Computed density of states near the Fermi level and formation energy for a set of crystals of four elements

Calculated values of density of states near the Fermi level and formation energy are given for 9 crystals of four elements. All calculations were carried out in GPAW at the PBE level.

| crystal | structure | DOS within 0.2 eV of the Fermi level (states/eV per atom) | formation energy (eV/atom) |
|---|---|---|---|
| Cs2AlCuCl6 | P4/mmm | 0.107 | -1.476 |
| TaPb2BiO6 | P4/mmm | 0.173 | -1.467 |
| TaCrCN | Pmm2 | 0.201 | -0.425 |
| KTiPBr2 | P-6m2 | 0.235 | -1.095 |
| Pd3RuSi2Ge2 | Pm | 0.326 | -0.480 |
| In2NiCu2Pd | P-6m2 | 0.419 | -0.109 |
| TiSnAs2Te2 | Imm2 | 0.596 | -0.254 |
| Fe5NiGeSn | Amm2 | 0.668 | -0.020 |
| NiPdPtRu3 | Pmm2 | 1.538 | 0.172 |

Crystals with a higher density of states near the Fermi level tend to have a higher formation energy as well. Against this tendency, the formation energy of KTiPBr2 (-1.095 eV/atom) is lower than that of TaCrCN (-0.425 eV/atom), even though the density of states near the Fermi level of KTiPBr2 (0.235 states/eV per atom) is higher than that of TaCrCN (0.201 states/eV per atom).

Among the listed crystals, the formation energy of NiPdPtRu3 is highest and that of Cs2AlCuCl6 is lowest, with 0.172 eV/atom and -1.476 eV/atom respectively. A mean formation energy of 0.014 eV/atom is obtained for the 3 crystals that contain nickel, compared with -0.866 eV/atom for the others.